**Calculated density and volume per atom of crystals of space group P4/mmm**

The table lists the density and volume per atom of 12 crystals of space group P4/mmm, as calculated with PBE in VASP 6.6.1. The mean atomic mass follows from the composition and is therefore not a calculated result.

```
crystal   density (g/cm³)  mean atomic mass (u)  volume per atom (Å³)
GeSn3P                6.0                 91.95                  25.3
CaTi                  2.9                 43.97                  25.6
InSb3                 6.1                120.03                  32.9
WGe                  13.8                128.24                  15.4
Na2Nb2O               4.3                 49.56                  19.1
Ge3P4                 4.4                 48.83                  18.4
GaWTe3                8.3                127.27                  25.5
Zn2CdSe3              3.4                 80.01                  38.7
GaBiO4                8.3                 57.12                  11.4
W3C2                 12.2                115.11                  15.7
Mg3S2                 1.6                 27.41                  27.9
ZrO                   5.9                 53.61                  15.1
```

Crystals with a higher density tend to have a higher mean atomic mass as well. An exception is formed by Ge3P4 and Zn2CdSe3: Ge3P4 has the higher density (4.4 g/cm³ against 3.4 g/cm³), yet its mean atomic mass is lower (48.83 u against 80.01 u).

The lower density of Zn2CdSe3 compared with Ge3P4, despite its heavier atoms, is explained by the greater volume per atom, 38.7 Å³ against 18.4 Å³. A similar exception is presented by GaBiO4 in comparison with GeSn3P. Although a higher density is computed for GaBiO4 (8.3 g/cm³, against 6.0 g/cm³ for GeSn3P), a mean atomic mass of 57.12 u is obtained, which is lower than the value of 91.95 u for GeSn3P. The lower density of GeSn3P relative to GaBiO4 is due to the larger volume per atom of GeSn3P, 25.3 Å³ as opposed to 11.4 Å³, which more than offsets its heavier atoms. With 13.8 g/cm³, the density of WGe is the highest in the table. That of Mg3S2, 1.6 g/cm³, is the lowest. A mean density of 11.4 g/cm³ is found for the 3 crystals that contain tungsten. The others average 4.8 g/cm³.